The band gaps given here for 8 crystals that contain hafnium are results of SCAN calculations carried out with VASP 6.6.1. The crystal structures were relaxed with LDA before these calculations. The mean atomic mass is not a calculated result but follows from the formula.

| crystal | structure | band gap (eV) | mean atomic mass (u) |
|---|---|---|---|
| CaHfO2F2 | R3m | 5.947 | 48.1 |
| Zr3HfO8 | Pmm2 | 4.676 | 48.3 |
| Hf3TiO8 | Pmm2 | 3.116 | 59.3 |
| HfSnO4 | P2_1/m | 3.562 | 60.2 |
| KLaHf2O6 | P4/mmm | 4.044 | 63.1 |
| ZrHfN2 | P-6m2 | 0.000 | 74.4 |
| Hf2W2N5 | C2/m | 0.000 | 88.3 |
| HfSi | Pnma | 0.000 | 103.3 |

The mean band gap is 4.269 eV for the 5 crystals that contain oxygen and 0.000 eV for all others in the table. Where the band gap is larger, the mean atomic mass is usually lower. An exception is KLaHf2O6: its band gap is larger than that of Hf3TiO8 (4.044 eV against 3.116 eV), yet its mean atomic mass is higher (63.1 u against 59.3 u).